# Table of density and Young's modulus for crystals that contain phosphorus

Here you find calculated density and Young's modulus for 8 crystals that contain phosphorus. The method is PBEsol, and the program is the unnamed code.

| crystal | density (g/cm³) | Young's modulus (GPa) |
|---|---|---|
| AlP (rock salt) | 3.02 | 125.3 |
| AlGaBP3 (P3m1) | 3.21 | 149.8 |
| AgSi2P3 (Cm) | 3.72 | 108.1 |
| Al6Sb3As2P (P3m1) | 3.85 | 85.6 |
| Zn2SiSnP4 (I-4) | 4.08 | 117.0 |
| CuGePS (R3m) | 4.49 | 106.6 |
| LaScP (I4/mmm) | 5.27 | 79.2 |
| In3Bi2P (P3m1) | 6.57 | 42.2 |

Compare the density and Young's modulus columns. Mostly, where the density is higher, the Young's modulus is lower. The trend is not strict. For AlGaBP3 the density is 3.21 g/cm³, for AlP it is 3.02 g/cm³. So AlGaBP3 has the higher density. But the Young's modulus of AlGaBP3 (149.8 GPa) is higher than that of AlP (125.3 GPa). Split the table into two groups. The 3 crystals that contain aluminium have a mean Young's modulus of 120.2 GPa. The rest have a mean of 90.6 GPa. The Young's modulus is highest for AlGaBP3 (149.8 GPa) and lowest for In3Bi2P (42.2 GPa).